# Calculated densities of crystals that contain sodium

Using PBE as implemented in VASP 6.6.1, the densities were calculated for 12 crystals that contain sodium. The results are shown below. Unlike the other columns, the mean atomic mass comes straight from the formula and not from the calculations.

```
crystal     structure  mean atomic mass (u)  density (g/cm³)
NaBe2          rutile                    14              1.0
NaMg2Si2         Cmmm                    26              1.3
NaH         rock salt                    12              1.4
Na3LiB5         P-62m                    14              1.8
Na3AlO3           R3m                    21              2.2
Na3ZrB       P6_3/mmc                    34              2.4
NaB5             Immm                    13              2.5
NaI       zinc blende                    75              2.7
NaPr        rock salt                    82              3.7
NaHf        rock salt                   101              6.7
NaRu3          P6/mmm                    82              8.4
NaTa3O3          I4mm                    88             11.9
```

Of the crystals in the table, NaTa3O3 has the highest density, 11.9 g/cm³, and NaBe2 the lowest, 1.0 g/cm³. Crystals with a higher mean atomic mass mostly have a higher density as well. Check NaMg2Si2 and NaB5 for yourself. NaMg2Si2 has the higher mean atomic mass (26 u, against 13 u for NaB5), yet its density (1.3 g/cm³) is lower than that of NaB5 (2.5 g/cm³). The volume per atom of NaMg2Si2 is 33.7 Å³, compared with 8.6 Å³ for NaB5. This difference outweighs the heavier atoms of NaMg2Si2, and it explains why NaMg2Si2 is the less dense crystal.